Mean nearest-neighbour distance and formation energy of crystals that contain iron

The table lists the mean nearest-neighbour distance and formation energy of 10 crystals that contain iron, calculated with PET-OMat-S in UPET. The mean atomic mass is not a result of the calculations. It follows directly from the chemical formula.

```
crystal            mean atomic mass (u)  mean nearest-neighbour distance (Å)  formation energy (eV/atom)
Lu2Al3Fe (R-3m)                      81                               2.7982                      -0.402
FeMo (Cmmm)                          76                               2.5994                       0.125
LaCeFe2Si2 (P4mm)                    74                               2.5357                      -0.591
AlFe (CsCl type)                     41                               2.4899                      -0.326
Fe5Ni3Pt2 (R-3m)                     85                               2.4489                       0.030
MnFeCo2 (Immm)                       57                               2.4471                       0.040
Fe4Co (R-3m)                         56                               2.4423                       0.091
TiFe6Si6 (P6/mmm)                    42                               2.3990                      -0.463
FeCuP (P-62m)                        50                               2.2875                      -0.059
Fe3CoB4 (C222_1)                     34                               1.9659                      -0.361
```

A clear trend of the formation energy with the mean atomic mass is not found for these crystals.